Calculated density and volume per atom of crystals that contain niobium

This table gives density and volume per atom for 6 crystals that contain niobium. Calculations done in the unnamed code at the r2SCAN level. Not computed: mean atomic mass. It is fixed by the formula.

```json
[
  {"crystal": "NbP2 (fluorite)", "density (g/cm³)": 4.69, "volume per atom (Å³)": 18.29, "mean atomic mass (u)": 51.62},
  {"crystal": "NbCu (rock salt)", "density (g/cm³)": 7.88, "volume per atom (Å³)": 16.48, "mean atomic mass (u)": 78.23},
  {"crystal": "Nb3Sn (Cu3Au type)", "density (g/cm³)": 8.79, "volume per atom (Å³)": 18.77, "mean atomic mass (u)": 99.36},
  {"crystal": "Nb3Sn (Fm-3m)", "density (g/cm³)": 8.83, "volume per atom (Å³)": 18.69, "mean atomic mass (u)": 99.36},
  {"crystal": "Nb3Sn (Pm-3n)", "density (g/cm³)": 8.84, "volume per atom (Å³)": 18.66, "mean atomic mass (u)": 99.36},
  {"crystal": "NbAg3 (I4/mmm)", "density (g/cm³)": 9.84, "volume per atom (Å³)": 17.58, "mean atomic mass (u)": 104.13}
]
```

Sorting by mean atomic mass roughly sorts by density too. A higher mean atomic mass mostly goes with a higher density. Density follows from two numbers. One is the mean atomic mass in u. The other is the volume per atom in Å³. Mass over volume, times 1.6605, gives g/cm³. Largest value of density is for NbAg3 (9.84 g/cm³). Smallest is for NbP2 (4.69 g/cm³).